Young's modulus and density of crystals of space group P2/m that contain molybdenum

Each row is one of 9 crystals of space group P2/m that contain molybdenum. The columns give the Young's modulus and density. These were calculated in UPET 0.3.1 with PET-MAD-S 1.6.

| crystal | Young's modulus (GPa) | density (g/cm³) |
|---|---|---|
| TaMo5 | 239.8 | 11.367 |
| WMo7 | 258.0 | 11.204 |
| HfNbMo2 | 160.5 | 11.006 |
| TaMo3N4 | 413.4 | 10.672 |
| ZrTa2Mo3C6 | 248.1 | 10.243 |
| W3MoSi8 | 405.8 | 9.067 |
| NbMo3N4 | 433.3 | 8.880 |
| VMo3N4 | 436.0 | 8.440 |
| Ti2NbMoN4 | 348.1 | 7.133 |

The Young's modulus ranges from 160.5 GPa for HfNbMo2 to 436.0 GPa for VMo3N4. The Young's modulus and the density tend to move in opposite directions. A higher Young's modulus mostly goes with a lower density. The tendency does not hold for TaMo3N4 and Ti2NbMoN4. The Young's modulus of TaMo3N4 is higher (413.4 GPa, against 348.1 GPa for Ti2NbMoN4). Its density is higher (10.672 g/cm³, against 7.133 g/cm³).